Calculated formation energy, maximum zone-centre phonon frequency without LO shift and minimum optical phonon frequency for crystals of space group I4/mmm that contain gold

The table below lists the formation energy, maximum zone-centre phonon frequency without LO shift and minimum optical phonon frequency of 19 crystals of space group I4/mmm that contain gold, calculated with MACE-MPA-0 in MACE 0.3.16.

| crystal | formation energy (eV/atom) | max. phonon at Γ, no LO shift (cm⁻¹) | min. optical phonon at Γ (cm⁻¹) |
|---|---|---|---|
| Au2SeO2 | 0.339 | 456.1 | -189 |
| NdAu2Sn2 | -0.484 | 201.7 | -44 |
| Cs2InAuBr6 | -1.232 | 208.3 | -33 |
| InAuSn | -0.096 | 138.3 | 21 |
| CuAuSn | -0.090 | 159.1 | 26 |
| Ba3Au2O6 | -1.571 | 514.7 | 45 |
| Fe2Au3 | 0.141 | 193.7 | 49 |
| Nb3Au4 | -0.070 | 161.3 | 52 |
| LiAu8 | -0.155 | 281.0 | 54 |
| NiAuSn | -0.115 | 162.4 | 56 |
| CoAuSn | 0.062 | 184.0 | 57 |
| AlCu5Au2 | -0.103 | 276.4 | 60 |
| Au8Pt | 0.013 | 121.6 | 63 |
| InAu2 | -0.163 | 140.5 | 68 |
| MgAu2 | -0.478 | 212.9 | 76 |
| Hf2Au | -0.432 | 157.3 | 78 |
| AlAu2 | -0.312 | 173.3 | 84 |
| Zr2Au | -0.416 | 207.5 | 90 |
| V8Au | -0.019 | 253.6 | 93 |

No clear trend linked the maximum zone-centre phonon frequency without LO shift to the formation energy in this set of crystals. Cs2InAuBr6 and Zr2Au were close in maximum zone-centre phonon frequency without LO shift, at 208.3 cm⁻¹ and 207.5 cm⁻¹, yet far apart in formation energy, at -1.232 eV/atom and -0.416 eV/atom. A negative entry in the phonon table marked an imaginary frequency, and such an entry showed that the structure was not stable in this form.